**Volume per atom and density of crystals of two elements**

Using AM05 in VASP, volume per atom and density were calculated for 15 crystals of two elements, and the table gives the results.

| crystal | volume per atom (Å³) | density (g/cm³) |
|---|---|---|
| TiPt (CsCl type) | 15.4 | 13.1 |
| Cu3Au (Cu3Au type) | 12.8 | 12.6 |
| TaP (I4_1md) | 15.4 | 11.5 |
| TaSe2 (CdI2 type) | 22.3 | 8.4 |
| AlRu (CsCl type) | 13.1 | 8.1 |
| CoO (WC type) | 8.9 | 7.0 |
| ScGa3 (Cu3Au type) | 16.5 | 6.4 |
| Cu3N (ReO3 type) | 13.4 | 6.3 |
| Cu2O (Pn-3m) | 12.7 | 6.3 |
| ScTe (NiAs type) | 24.8 | 5.8 |
| ScGe (Cmcm) | 18.6 | 5.3 |
| ZnS (wurtzite) | 19.4 | 4.2 |
| Mg3Sb2 (P-3m1) | 25.9 | 4.1 |
| KI (rock salt) | 45.8 | 3.0 |
| CsMg3 (Pmm2) | 36.5 | 2.3 |

On the whole, the crystals with a higher density are those with a smaller volume per atom, with some exceptions. Against the trend, the volume per atom of TiPt (15.4 Å³) is larger than that of CoO (8.9 Å³), even though the density of TiPt is higher, 13.1 g/cm³ against 7.0 g/cm³. In TiPt the atoms take up more room than in CoO, yet TiPt is denser. The heavier average atom accounts for this: 121 u for TiPt against 37 u for CoO, and density is mean atomic mass over volume per atom.